# Band gap and effective electron mass for a set of crystals of space group Imm2

This table holds calculated values of the band gap and effective electron mass for 7 crystals of space group Imm2. All calculations used RPBE and were run in VASP 6.6.1. The relaxation of the structures was carried out with PBEsol, before the calculations reported here.

| crystal | band gap (eV) | electron mass (mₑ) |
|---|---|---|
| SiGeSnCO8 | 2.22 | 0.390 |
| HfSiGeSnO8 | 2.09 | 0.313 |
| TiSiGeSnO8 | 1.94 | 1.481 |
| MgZn2CdGe2O8 | 1.41 | 0.257 |
| Ga2BP3 | 0.82 | 0.352 |
| SiGeSnPbO8 | 0.59 | 0.173 |
| Zn2HgSe3 | 0.54 | 0.058 |

TiSiGeSnO8 has the largest effective electron mass in the table, 1.481 mₑ, and Zn2HgSe3 the smallest, 0.058 mₑ. As a rule, the band gap tends to be larger where the effective electron mass is larger. An example that does not fit is TiSiGeSnO8, whose effective electron mass (1.481 mₑ) is larger than that of SiGeSnCO8 (0.390 mₑ), although its band gap (1.94 eV) is smaller than that of SiGeSnCO8 (2.22 eV).